**Band gaps of crystals of three elements**

For 10 crystals of three elements, the band gaps were obtained from PBE0 calculations in VASP 6.6.1 and are collected in the following table. Prior to these calculations, all structures were relaxed at the rev-vdW-DF2 level. The mean atomic mass is included for reference and is derived from the chemical formula rather than from the calculations.

| crystal | mean atomic mass (u) | band gap (eV) |
|---|---|---|
| Ge2Bi2Te5 (R3m) | 133.5 | 0.87 |
| GeSn3S4 (Cm) | 69.6 | 1.46 |
| Ge2SeS (Amm2) | 64.1 | 1.53 |
| Sc4CdTe7 (P-3m1) | 98.8 | 1.54 |
| CaSe4S (Pmn2_1) | 64.7 | 1.89 |
| Pb2SeS (Amm2) | 131.4 | 1.89 |
| Al2PN (P-6m2) | 24.7 | 1.97 |
| CdSn3O4 (C2/m) | 66.6 | 2.29 |
| Sc2Ge2O5 (P-3m1) | 35.0 | 2.40 |
| ZnGeO2 (P4mm) | 42.5 | 3.23 |

Crystals with a higher mean atomic mass tend to have a smaller band gap. An exception is found for Pb2SeS and Ge2SeS. The mean atomic mass of Pb2SeS is higher (131.4 u against 64.1 u), yet its band gap is larger (1.89 eV against 1.53 eV). The largest band gap in the table is found for ZnGeO2 (3.23 eV), and the smallest for Ge2Bi2Te5 (0.87 eV).